Listed here are minimum optical phonon frequency, elastic constant C33, elastic constant C44 and elastic constant C13 for 15 crystals of space group P3m1. The values were obtained from calculations with SevenNet-0+D3(BJ) in SevenNet.

```
crystal      min. optical phonon at Γ (cm⁻¹)  C33 (GPa)  C44 (GPa)  C13 (GPa)
Ga8Se5S3                                  11       37.4       6.29          7
Ga7InS8                                   14       44.6       8.24          9
Ga7InSe7S                                 12       45.4       7.98         11
Ga2In2TeSe3                               15       37.8       5.82         13
GaIn3Se3S                                 19       47.5       8.21         15
HfPtSnSe6                                 14       32.2       6.58         19
Al4Te2SeS                                 23       41.0       9.15         20
W4Te3Se5                                  10       57.1       8.76         23
Mg2Cd2TeSe3                               26       74.7      10.06         34
CaInAs                                   125       68.7      22.36         36
Zn4TeSe3                                  34      100.4      16.25         40
Zn4TeSeS2                                 34      110.6      16.11         45
YAlO3                                    142       66.2      54.59         50
YScInN3                                  109      263.4      76.46         98
LaLuY2O6                                  66      163.2      70.24        102
```

The elastic constant C44 is highest for YScInN3 and lowest for Ga2In2TeSe3, with values of 76.46 GPa and 5.82 GPa respectively. Where the elastic constant C44 is higher, the elastic constant C13 is usually higher too. Not all crystals follow this pattern. For Ga7InS8, the elastic constant C44 is 8.24 GPa and thus higher than the 6.58 GPa of HfPtSnSe6, while the elastic constant C13 of Ga7InS8 (9 GPa) is lower than that of HfPtSnSe6 (19 GPa). Against the tendency as well, an elastic constant C13 of 36 GPa is computed for CaInAs, which is lower than the 45 GPa of Zn4TeSeS2, although the elastic constant C44 of CaInAs (22.36 GPa) is higher than that of Zn4TeSeS2 (16.11 GPa). Averaged over the 3 crystals that contain yttrium, the elastic constant C44 is 67.10 GPa. The remaining crystals average 10.48 GPa. Whether all of these crystals can be made is not shown by calculations of this kind, and some exist only on paper.